The formation energy, density and mean nearest-neighbour distance of 9 crystals that contain tin appear in the table that follows. They come from calculations with r2SCAN, carried out in VASP.

| crystal | structure | formation energy (eV/atom) | density (g/cm³) | mean nearest-neighbour distance (Å) |
|---|---|---|---|---|
| Si6GeSnC6 | R3m | 0.103 | 4.174 | 1.9251 |
| HfSnO4 | P-42_1m | -2.869 | 8.126 | 2.0654 |
| TiSnO4 | P312 | -2.312 | 2.596 | 1.8347 |
| GeSnC | Imm2 | 0.599 | 6.472 | 2.1625 |
| V2Ge2SnC | I-4m2 | 0.275 | 5.806 | 2.2542 |
| La6SnPb | P4/mmm | -0.518 | 7.410 | 3.5662 |
| Ba2Sr2Si5Sn3 | Cm | -0.430 | 4.590 | 2.7751 |
| Sn3C5 | P-43m | 1.155 | 6.655 | 1.8622 |
| MgCd2SnS4 | P3m1 | -0.821 | 3.877 | 2.5421 |

Setting the density against the formation energy, we find no consistent pattern in these crystals. Splitting the table, the mean formation energy is 0.533 eV/atom for the 4 crystals that contain carbon and -1.390 eV/atom for the remaining ones.

Whether all of these crystals can actually be made is not something these calculations reveal, and some have so far existed only on paper.